Zirconium-doped crystals compared by density of states near the Fermi level and substitution energy

Here we have 13 zirconium-doped crystals. For each one, the density of states near the Fermi level and substitution energy were calculated with PBEsol in VASP 6.6.1.

| crystal | crystal structure | defect | DOS within 0.4 eV of the Fermi level (states/eV per atom) | substitution energy (eV) |
|---|---|---|---|---|
| LaBi2 | Cmce | Zr-doped, cell of 24 atoms | 0.41 | 1.740 |
| HfNbC2 | P4/mmm | Zr-doped, cell of 32 atoms | 0.28 | 0.254 |
| HfTiCN | R3m | Zr-doped, cell of 28 atoms | 0.29 | 0.233 |
| Ti | hcp | Zr-doped, cell of 36 atoms | 1.22 | 0.223 |
| TiNbSi4 | F222 | Zr-doped, cell of 36 atoms | 0.27 | 0.160 |
| Ti3Ta3Al2C4 | P-3m1 | Zr-doped, cell of 48 atoms | 0.31 | 0.120 |
| TiAl3 | I4/mmm | Zr-doped, cell of 36 atoms | 0.43 | −0.139 |
| NbMo3N4 | P-6m2 | Zr-doped, cell of 32 atoms | 0.34 | −0.198 |
| Nb3Pt | Pm-3n | Zr-doped, cell of 32 atoms | 1.01 | −0.268 |
| HfAl2 | P6_3/mmc | Zr-doped, cell of 36 atoms | 0.36 | −0.294 |
| TiNbO4 | Pmma | Zr-doped, cell of 24 atoms | 0.58 | −0.381 |
| NbSiAs | P4/nmm | Zr-doped, cell of 24 atoms | 0.24 | −0.466 |
| TiCdAg2O4 | P-3m1 | Zr-doped, cell of 32 atoms | 0.70 | −0.747 |

Zr-doped Ti has the highest density of states near the Fermi level here, 1.22 states/eV per atom. Zr-doped NbSiAs has the lowest, 0.24 states/eV per atom. Now compare the substitution energy with the density of states near the Fermi level. In this table there is no clear relation between them.